The mean nearest-neighbour distance and density given here for 17 crystals that contain arsenic are results of PBEsol calculations run in VASP. Unlike the other columns, the mean atomic mass is not calculated but taken from the formula.

```
crystal              mean nearest-neighbour distance (Å)  mean atomic mass (u)  density (g/cm³)
Al2Sb5As5P2 (R3m)                                  2.580                  78.5             4.49
WAsO4 (I4_1/a)                                     1.926                  53.8             8.04
Y4BiAsO4 (C2/m)                                    2.428                  70.4             6.26
Al3InSbAs3 (Ima2)                                  2.514                  67.8             4.39
Al8AsP7 (Cm)                                       2.319                  31.7             2.47
Na2AsPH8O10 (Pm)                                   1.292                  14.5             2.43
Ti2AlPt2As (Pmn2_1)                                2.515                  98.0            10.57
Sc2TaVAl2As2 (Pm)                                  2.583                  65.7             6.55
Sr2In3As3 (P4mm)                                   2.987                  93.1             6.05
Al3GaAs2P2 (Pm)                                    2.390                  45.3             3.49
CoAs (wurtzite)                                    2.278                  66.9             7.80
Na4AsF (R-3m)                                      2.524                  31.0             2.54
NaTi2AsC (P4mm)                                    2.254                  41.1             3.59
Cs2ScAsSe (P-6m2)                                  3.042                  92.9             3.97
Al3GaIn4As4P4 (P1)                                 2.445                  64.6             4.47
AlGa2InAs4 (I-42m)                                 2.478                  72.6             5.02
Ga3In2SbAs4 (I-4m2)                                2.542                  86.0             5.50
```

Of all entries, Cs2ScAsSe has the largest mean nearest-neighbour distance (3.042 Å) and Na2AsPH8O10 the smallest mean nearest-neighbour distance (1.292 Å). Crystals with a larger mean nearest-neighbour distance tend to have a higher mean atomic mass. Na4AsF and CoAs are one exception to this tendency: Na4AsF has the larger mean nearest-neighbour distance (2.524 Å against 2.278 Å), yet its mean atomic mass is lower (31.0 u against 66.9 u). Another exception concerns Sc2TaVAl2As2 and Ti2AlPt2As. The mean nearest-neighbour distance of Sc2TaVAl2As2 is larger (2.583 Å against 2.515 Å), but its mean atomic mass is lower (65.7 u against 98.0 u for Ti2AlPt2As). With a mean nearest-neighbour distance of 2.319 Å, Al8AsP7 is close to CoAs at 2.278 Å. The mean atomic mass of Al8AsP7, 31.7 u, differs clearly from the 66.9 u of CoAs.